For 14 crystals that contain selenium, the formation energy and mean nearest-neighbour distance were calculated with r2SCAN+D3(BJ), using the unnamed plane-wave code, and are listed below.

```
crystal     structure  formation energy (eV/atom)  mean nearest-neighbour distance (Å)
BaTiSe3          P4mm                       -1.69                                 2.65
Hf2Sn2SeS7       P3m1                       -1.22                                 2.57
Zr2Sn2SeS7       P3m1                       -1.22                                 2.58
Ti2Sn2SeS7       P3m1                       -1.03                                 2.51
Zn6SeS5          P31m                       -0.99                                 2.33
Zn2SeS             Cm                       -0.92                                 2.35
Zn6Se5S          P31m                       -0.85                                 2.39
Ga8Se5S3         P3m1                       -0.73                                 2.41
ZrSn3Se8         P2/m                       -0.69                                 2.70
ZnBeTeSe         Ima2                       -0.62                                 2.36
ZnBeTeSe        I-4m2                       -0.62                                 2.36
H3Se2C4NO         P-1                       -0.10                                 1.32
H8SeC9         P2_1/c                       -0.05                                 1.20
Se2C             R-3c                        0.67                                 1.69
```

Of all entries, Se2C has the highest formation energy (0.67 eV/atom) and BaTiSe3 the lowest formation energy (-1.69 eV/atom). Ordering the crystals by mean nearest-neighbour distance shows that the formation energy is generally lower where the mean nearest-neighbour distance is larger. The tendency does not hold for ZrSn3Se8 compared with Ti2Sn2SeS7. Although the mean nearest-neighbour distance of ZrSn3Se8 is larger, at 2.70 Å against 2.51 Å, its formation energy of -0.69 eV/atom is higher than the -1.03 eV/atom of Ti2Sn2SeS7. Ga8Se5S3 and Zn6SeS5 form another exception. Of the two, Ga8Se5S3 has the larger mean nearest-neighbour distance, 2.41 Å against 2.33 Å, but its formation energy of -0.73 eV/atom is higher than the -0.99 eV/atom of Zn6SeS5. The mean nearest-neighbour distance of BaTiSe3, 2.65 Å, is close to that of ZrSn3Se8, 2.70 Å. Their formation energies differ clearly: -1.69 eV/atom against -0.69 eV/atom.